### Density, density of states near the Fermi level, formation energy and volume per atom of crystals of space group I4/mmm, a worked exercise

For this exercise we take 13 crystals of space group I4/mmm and tabulate their density, density of states near the Fermi level, formation energy and volume per atom. Every value was calculated with PBE, using CP2K.

```
crystal   density (g/cm³)  DOS within 0.2 eV of the Fermi level (states/eV per atom)  formation energy (eV/atom)  volume per atom (Å³)
Ti5C2N3              5.18                                                      0.349                       −1.46                   9.8
YAgPt2O4             9.98                                                      0.796                       −1.08                  13.5
YRu2Si2              6.88                                                      0.512                       −0.88                  16.8
Zr3Nb2C5             6.96                                                      0.301                       −0.79                  12.4
Ta4NbC5             13.06                                                      0.320                       −0.71                  11.1
Ta3Nb2C5            11.69                                                      0.335                       −0.67                  11.2
BaNi2As2             6.49                                                      0.778                       −0.63                  20.7
LaNi2B2C             6.78                                                      0.388                       −0.44                  11.8
CaFe2As2             6.02                                                      0.526                       −0.44                  16.6
Li3Ag                3.13                                                      0.362                       −0.14                  17.0
Zr2Ag                7.43                                                      0.657                       −0.11                  21.6
Pb4As               10.00                                                      0.491                        0.04                  30.0
WAs2                 9.69                                                      0.826                        0.24                  19.1
```

Crystals with a higher formation energy tend, on the whole, to have a larger volume per atom as well. Compare LaNi2B2C with YRu2Si2: LaNi2B2C has the higher formation energy, −0.44 eV/atom as against −0.88 eV/atom, and yet its volume per atom (11.8 Å³) is smaller than that of YRu2Si2 (16.8 Å³). Of all the crystals listed, Pb4As has the largest volume per atom (30.0 Å³) and Ti5C2N3 the smallest (9.8 Å³).